This table holds the volume per atom and density of 10 crystals that contain lead, calculated with PBEsol in VASP. I did not calculate the mean atomic mass. It is fixed by the formula of each crystal.

| crystal | structure | mean atomic mass (u) | volume per atom (Å³) | density (g/cm³) |
|---|---|---|---|---|
| SrNb2PbO6 | P4/mmm | 57.7 | 13.1 | 7.33 |
| CdPbS2O6 | Pm | 48.0 | 13.5 | 5.92 |
| BaHf2PbO6 | Amm2 | 79.8 | 14.2 | 9.33 |
| InCo3PbS2 | R-3m | 80.4 | 15.6 | 8.57 |
| Li6PtPb2 | P-62m | 72.3 | 18.0 | 6.69 |
| Zr2SiPb | Pmn2_1 | 104.4 | 20.7 | 8.37 |
| Ge2SnPb5C4 | P3m1 | 112.3 | 21.4 | 8.73 |
| GePb5C2 | R3m | 141.6 | 24.8 | 9.49 |
| RuPb2 | rutile | 171.8 | 25.5 | 11.17 |
| K3Pb | Cu3Au type | 81.1 | 44.5 | 3.03 |

On the whole, the volume per atom is larger where the mean atomic mass is higher. An exception is Ge2SnPb5C4: its mean atomic mass is higher than that of K3Pb (112.3 u against 81.1 u), yet its volume per atom is smaller (21.4 Å³ against 44.5 Å³). Among the entries, 3 crystals contain oxygen. Their mean volume per atom is 13.6 Å³, while the others average 24.4 Å³. The volume per atom ranges from 13.1 Å³ for SrNb2PbO6 to 44.5 Å³ for K3Pb. BaHf2PbO6 and K3Pb have nearly the same mean atomic mass (79.8 u and 81.1 u) but clearly different volumes per atom: 14.2 Å³ and 44.5 Å³.